Calculations with SevenNet-0 in SevenNet 0.13.0 gave substitution energy and change in volume per atom for 15 silver-doped crystals, as tabulated below.

```
crystal     crystal structure                      defect  substitution energy (eV)  change in volume (%)
LiNbO3                    R3c  Ag-doped, cell of 40 atoms                     3.833                 2.544
RuB2                     Pmmn  Ag-doped, cell of 48 atoms                     3.664                 1.194
CoNiSi4                P4/mmm  Ag-doped, cell of 24 atoms                     2.616                 3.893
Hf2NiPtGe2              P-4m2  Ag-doped, cell of 24 atoms                     2.103                 2.602
TiNbRu2               Heusler  Ag-doped, cell of 32 atoms                     2.081                 1.071
Zr3Ti2Si3            P6_3/mcm  Ag-doped, cell of 32 atoms                     1.739                 0.637
LuNi2B2C               I4/mmm  Ag-doped, cell of 30 atoms                     1.699                 2.340
FeSb3                    Im-3  Ag-doped, cell of 32 atoms                     0.742                 2.475
Co                      Fd-3m  Ag-doped, cell of 24 atoms                     0.738                 3.751
LuInCu2               Heusler  Ag-doped, cell of 32 atoms                     0.737                -0.314
PdPb2                  I4/mcm  Ag-doped, cell of 24 atoms                     0.675                 1.148
SnSe                rock salt  Ag-doped, cell of 32 atoms                     0.464                -1.814
Nb3Au2                 I4/mmm  Ag-doped, cell of 25 atoms                     0.455                -0.143
In                        bcc  Ag-doped, cell of 32 atoms                     0.050                -1.256
Pd                        fcc  Ag-doped, cell of 27 atoms                    -0.050                 0.523
```

Substitution energy and change in volume per atom tend to rise together: where substitution energy is higher, change in volume per atom is usually larger. Ag-doped RuB2 and Ag-doped Co do not fit this pattern. Substitution energy is higher for Ag-doped RuB2 (3.664 eV against 0.738 eV), while its change in volume per atom is smaller (1.194 % against 3.751 %). Ag-doped FeSb3 and Ag-doped LuInCu2 have nearly the same substitution energy, 0.742 eV and 0.737 eV, but clearly different change in volume per atom: 2.475 % against -0.314 %. Energies are for neutral defects, referenced to the pure elements as the source and sink of atoms.